**Table of maximum zone-centre phonon frequency without LO shift and Debye temperature for crystals that contain tellurium**

This table holds calculated maximum zone-centre phonon frequency without LO shift and Debye temperature for 8 crystals that contain tellurium. The method is PET-MAD-S 1.6, and the program is UPET 0.3.1.

```
crystal	max. phonon at Γ, no LO shift (cm⁻¹)	elastic Debye temperature (K)
Zn2Hg3Te4Se (Imm2)	183	164.8
Be5HgTe6 (Cm)	467	266.1
Zn2Cd3TeSe4 (Cm)	206	207.0
ZnAu2GeTe2Se2 (P1)	256	134.0
Zn6CdTe4Se3 (R3m)	229	230.7
Zn5TeS4 (R3m)	336	317.7
Mg3Te2Se (C2/m)	301	307.5
InCuTe2 (R-3m)	145	185.2
```

- Crystals with a higher maximum zone-centre phonon frequency without LO shift mostly have a higher Debye temperature too.
- Compare ZnAu2GeTe2Se2 and Zn2Cd3TeSe4. The maximum zone-centre phonon frequency without LO shift of ZnAu2GeTe2Se2 is higher, 256 cm⁻¹ against 206 cm⁻¹, but its Debye temperature is lower: 134.0 K against 207.0 K.
- The Debye temperature ranges from 134.0 K for ZnAu2GeTe2Se2 up to 317.7 K for Zn5TeS4.